The table below lists band gap and mean nearest-neighbour distance for 10 crystals of three elements. All values were calculated at the HSE06 level with the unnamed plane-wave code.

<table>
<tr><th>crystal</th><th>structure</th><th>band gap (eV)</th><th>mean nearest-neighbour distance (Å)</th></tr>
<tr><td>Lu4SeS3</td><td>Pm-3m</td><td>0.00</td><td>2.72</td></tr>
<tr><td>ScTl3C3</td><td>P6_3/mmc</td><td>0.00</td><td>2.33</td></tr>
<tr><td>SrRuO3</td><td>I4/mcm</td><td>0.00</td><td>2.09</td></tr>
<tr><td>ScGa3C3</td><td>P6_3/mmc</td><td>1.09</td><td>2.09</td></tr>
<tr><td>Li2HfF6</td><td>P-31m</td><td>9.92</td><td>2.02</td></tr>
<tr><td>ZrSn3O8</td><td>I-42m</td><td>3.57</td><td>2.00</td></tr>
<tr><td>ZrTiO4</td><td>Pmmm</td><td>3.46</td><td>2.00</td></tr>
<tr><td>RbReO4</td><td>I4_1/a</td><td>6.00</td><td>1.93</td></tr>
<tr><td>Si3Ge3N8</td><td>Cc</td><td>4.92</td><td>1.75</td></tr>
<tr><td>Li2SiF6</td><td>P321</td><td>10.87</td><td>1.75</td></tr>
</table>

The band gap and the mean nearest-neighbour distance broadly move in opposite directions: a larger band gap usually comes with a smaller mean nearest-neighbour distance. Li2HfF6 and Si3Ge3N8 do not follow this tendency. Li2HfF6 has the larger band gap (9.92 eV against 4.92 eV), but its mean nearest-neighbour distance (2.02 Å) is larger than that of Si3Ge3N8 (1.75 Å).